Results for Debye temperature and elastic constant C33 of crystals of space group R-3m

For 20 crystals of space group R-3m, the Debye temperature and elastic constant C33 were calculated with SevenNet-0 using SevenNet, and the values are given below.

```
crystal,elastic Debye temperature (K),C33 (GPa)
NiRuSi4,113.11,168
NaBiTe2,151.82,41
Pb2SeS,180.61,62
Sn2SeS,209.90,64
Na2Sn2O3,239.30,49
LiSbF4,277.11,40
Ge2SeS,305.28,76
Al4Ni2IrRu,318.67,291
YGaN2,328.48,260
BaZrN2,435.67,268
Mg2ZnCdO4,487.93,263
Hf6AlC7,496.03,389
Al4AsP3,533.63,180
Mg2Ti3GaO8,535.00,288
TiMoN2,558.98,543
Zr3NbO8,565.14,300
Zn2Al3GaO8,637.61,339
ScZn2Al3O8,655.48,335
YSc4N5,674.68,336
Sc3GaN4,679.08,371
```

The Debye temperature ranges from 113.11 K for NiRuSi4 to 679.08 K for Sc3GaN4. Crystals with a higher Debye temperature tend to have a higher elastic constant C33 as well. An exception is found in LiSbF4 and NiRuSi4: the Debye temperature of LiSbF4 is higher (277.11 K against 113.11 K), yet its elastic constant C33 is lower (40 GPa against 168 GPa). The Debye temperature is seen to fall at every step of the series Ge2SeS 305.28 K, Sn2SeS 209.90 K, Pb2SeS 180.61 K, in which a single element is replaced by the next one down its group. For the 3 entries that contain scandium, the mean Debye temperature comes to 669.75 K. The other entries give a mean of 374.96 K.